This table gives the volume per atom and density for 19 crystals of three elements. The values come from calculations with rVV10, done in the unnamed code. The mean atomic mass follows directly from the formula. No calculation is needed for it.

```
crystal	structure	mean atomic mass (u)	volume per atom (Å³)	density (g/cm³)
Pb2TeSe	Pmc2_1	155.2	33.5	7.69
TiGeTe6	C2/m	110.8	30.8	5.97
GePbSe2	P2_1/m	109.4	27.9	6.52
ZrMo3Te8	Pm	116.7	27.2	7.11
MgGeSe2	P4mm	63.7	26.3	4.03
Ga2InAs3	I-4m2	79.8	26.0	5.09
Ti3Te4S2	P1	79.8	25.8	5.14
WMo3S12	Pm	53.5	24.9	3.57
Zr2SeS3	P3m1	59.6	23.8	4.16
Si2GeC	P-6m2	35.2	22.2	2.63
HfTiS4	C2/m	59.1	21.2	4.63
Ti3Se2S4	P-3m1	47.8	20.6	3.85
C4S3Cl4	P-1	26.0	20.3	2.13
ReMo3S8	Imm2	60.9	18.5	5.47
Pb2Sb2O5	P-3m1	82.0	17.1	7.95
ZnGeO2	Pmma	42.5	15.7	4.50
Ga2InN3	Fmm2	49.4	14.9	5.50
B2SbN	P-3m1	39.3	13.3	4.91
AlNiCu2	F-43m	53.2	12.2	7.23
```

The density is highest for Pb2Sb2O5, with 7.95 g/cm³. It is lowest for C4S3Cl4, with 2.13 g/cm³. The density and the mean atomic mass tend to rise together. Where the density is higher, the mean atomic mass is mostly higher too. AlNiCu2 and Ga2InAs3 go against this tendency. The density of AlNiCu2 is higher, 7.23 g/cm³ against 5.09 g/cm³. Yet its mean atomic mass is lower, 53.2 u against 79.8 u. The lower density of Ga2InAs3 comes from the room its atoms take up. The volume per atom is 26.0 Å³, against 12.2 Å³ for AlNiCu2. The heavier atoms of Ga2InAs3 do not offset this.